**A table of maximum atomic spin moment and gap between filled and empty levels for point defects in crystals that contain sulfur**

Let me start with what is in the table: 6 point defects in crystals that contain sulfur and their maximum atomic spin moment and gap between filled and empty levels, each value from a CP2K 2026.2 calculation with LDA. For the structures, we used ones already relaxed with r2SCAN, a separate method from the one used here.

```
crystal    crystal structure                      defect  max. spin moment of an atom (μB)  gap between filled and empty levels (eV)
GeSnSeS3                  P1  Cl-doped, cell of 36 atoms                               0.4                                      0.27
ZnAg2SiS4                 Pc  As-doped, cell of 32 atoms                               0.5                                      0.12
MgCdS2                  P3m1  As-doped, cell of 36 atoms                               0.5                                      0.00
MoSeS                      –             12.5% Cl, sheet                               0.6                                      0.05
Pb2SO5                  C2/m                    12.5% In                               0.7                                      0.44
In2S3                   R-3c  Fe-doped, cell of 40 atoms                               3.7                                      0.09
```

As for gap between filled and empty levels and maximum atomic spin moment, I can't see a clear link between them in these numbers.